Crystals of space group I-4 that contain oxygen, calculated elastic constant C11 and bulk modulus

The table lists the elastic constant C11 and bulk modulus of 10 crystals of space group I-4 that contain oxygen, calculated with PBEsol in Quantum ESPRESSO 7.5. The mean atomic mass is not a calculated result but follows from the formula.

| crystal | C11 (GPa) | mean atomic mass (u) | bulk modulus (GPa) |
|---|---|---|---|
| SnSiO4 | 46.0 | 35.1 | 19.6 |
| SiGeO4 | 68.4 | 27.5 | 26.6 |
| BeSO4 | 80.8 | 17.5 | 32.1 |
| LiAlGeO4 | 80.9 | 24.4 | 59.5 |
| BAsO4 | 113.3 | 25.0 | 52.1 |
| BPO4 | 144.4 | 17.6 | 56.7 |
| BNO4 | 247.4 | 14.8 | 121.7 |
| ZrHfTiGeO8 | 398.9 | 43.2 | 221.2 |
| ZrHfSiGeO8 | 426.9 | 41.5 | 238.4 |
| Hf2SiGeO8 | 436.8 | 48.8 | 243.3 |

Where the elastic constant C11 is higher, the bulk modulus is usually higher as well. BAsO4 and LiAlGeO4 run against this tendency: BAsO4 has the higher elastic constant C11 (113.3 GPa against 80.9 GPa), yet its bulk modulus is lower (52.1 GPa against 59.5 GPa).